### Results for crystals of space group P3m1: mean nearest-neighbour distance, formation energy, Poisson's ratio and transverse speed of sound

Each of the 12 crystals of space group P3m1 in the table was calculated with PET-OMat-S in UPET, and the table gives the resulting mean nearest-neighbour distance, formation energy, Poisson's ratio and transverse speed of sound.

```
crystal,mean nearest-neighbour distance (Å),formation energy (eV/atom),Poisson's ratio,transverse speed of sound (km/s)
VMoC2,2.14,-0.1891,0.2616,5.1
YScAlN3,2.23,-1.5172,0.2607,4.7
B3BiSbAs,2.20,0.4946,0.1942,3.3
GaIn2N3,2.07,-0.0845,0.2900,3.1
Co5Ir5Ru2,2.56,0.0748,0.2750,2.9
HfSnC2,2.19,0.1830,0.3153,2.6
Ni2Ru2SiGe,2.45,-0.2736,0.3769,2.5
Ga2InAs3,2.52,-0.2745,0.2573,2.5
CoSnN2,2.01,0.3662,0.3754,2.2
AlCuPt2,2.58,-0.3336,0.3521,2.0
AlCuAg2,2.64,-0.0273,0.3870,1.7
FeRhBiAs,2.57,0.0271,0.3170,1.7
```

- There is a general tendency for a higher Poisson's ratio to go with a lower transverse speed of sound.
- A departure from this pattern is seen for GaIn2N3 and Ga2InAs3. Their Poisson's ratios are 0.2900 and 0.2573, so GaIn2N3 has the higher Poisson's ratio, but the transverse speeds of sound are 3.1 km/s and 2.5 km/s, so the transverse speed of sound of GaIn2N3 is higher.
- VMoC2 and Ga2InAs3 have nearly the same Poisson's ratio (0.2616 and 0.2573), yet their transverse speeds of sound differ clearly: 5.1 km/s and 2.5 km/s.